Calculated elastic constant C13, Young's modulus and formation energy for crystals that contain aluminium

For 9 crystals that contain aluminium, the elastic constant C13, Young's modulus and formation energy were calculated at the PET-OMAD-S level in UPET 0.3.1. The results are tabulated below. The mean atomic mass listed was obtained from the formula of each crystal.

| crystal | structure | C13 (GPa) | mean atomic mass (u) | Young's modulus (GPa) | formation energy (eV/atom) |
|---|---|---|---|---|---|
| AlB2N3 | P3m1 | 90.13 | 15.10 | 474.48 | -1.0842 |
| LiAlS2 | R3m | 21.71 | 24.51 | 51.25 | -1.1455 |
| ScAlN2 | P4/mmm | 110.75 | 24.99 | 407.20 | -1.5667 |
| SrAl2H2 | P-3m1 | 20.12 | 28.72 | 81.73 | -0.3260 |
| AlInS3 | R32 | 55.71 | 47.60 | 94.86 | -0.8128 |
| Al3Ga5Sb3As5 | P3m1 | 29.04 | 73.09 | 79.49 | -0.2336 |
| Al3W2 | I4/mmm | 110.39 | 89.73 | 111.02 | 0.0924 |
| AlIn2Sb2As | I-4m2 | 37.62 | 95.84 | 62.38 | -0.1209 |
| Al2CdTe4 | I-4 | 23.81 | 96.68 | 44.42 | -0.4027 |

In most cases, the crystals with the higher elastic constant C13 also showed the higher Young's modulus. Against the tendency, AlIn2Sb2As shows a higher elastic constant C13 than SrAl2H2 (37.62 GPa vs. 20.12 GPa), while its Young's modulus is lower (62.38 GPa vs. 81.73 GPa). Similar elastic constant C13 did not mean similar Young's modulus here: ScAlN2 and Al3W2 had 110.75 GPa and 110.39 GPa, but 407.20 GPa and 111.02 GPa. The elastic constant C13 ranged from 20.12 GPa for SrAl2H2 to 110.75 GPa for ScAlN2.